For 11 crystals of four elements, the mean nearest-neighbour distance, density and net spin moment per atom were calculated with PBEsol, using VASP, and are listed below. The mean atomic mass requires no calculation. It is fixed by the formula.

| crystal | structure | mean nearest-neighbour distance (Å) | density (g/cm³) | net moment per atom (μB) | mean atomic mass (u) |
|---|---|---|---|---|---|
| FeNi2Pd2Pt | C2 | 2.600 | 12.40 | 0.9 | 97 |
| MnNi2Pd3Ge3 | Amm2 | 2.462 | 9.52 | 0.4 | 79 |
| KHf2FeO6 | Pmmm | 2.031 | 6.51 | 0.4 | 55 |
| Cr4AlPbC2 | P-6m2 | 2.171 | 8.03 | 0.3 | 58 |
| Nb2VSnO8 | Imm2 | 1.992 | 5.81 | 0.2 | 40 |
| Sr3LiIrO6 | R-3c | 2.135 | 6.30 | 0.2 | 51 |
| ZrHf2MoO8 | P-42m | 2.050 | 8.73 | 0.2 | 56 |
| LiMg14FeO16 | P4/mmm | 2.053 | 3.68 | 0.2 | 21 |
| Ba2NbRuO6 | Pmmm | 2.147 | 7.17 | 0.1 | 56 |
| Al7CoNi4Pt2 | Pm | 2.490 | 8.33 | 0.0 | 62 |
| TiCo6Si3Ge3 | P6mm | 2.357 | 7.53 | 0.0 | 54 |

The density is highest for FeNi2Pd2Pt, at 12.40 g/cm³, and lowest for LiMg14FeO16, at 3.68 g/cm³. The mean atomic mass and the density tend to rise together: where the mean atomic mass is higher, the density is mostly higher as well. Compared with ZrHf2MoO8, Cr4AlPbC2 has a higher mean atomic mass (58 u against 56 u) but a density that is lower (8.03 g/cm³ against 8.73 g/cm³). This pair runs against the tendency. The lower density of Cr4AlPbC2 comes from its larger volume per atom: 12.05 Å³, compared with 10.65 Å³ for ZrHf2MoO8. This outweighs the heavier atoms of Cr4AlPbC2.

These results do not establish that all listed crystals can be made, and some of them are known only on paper.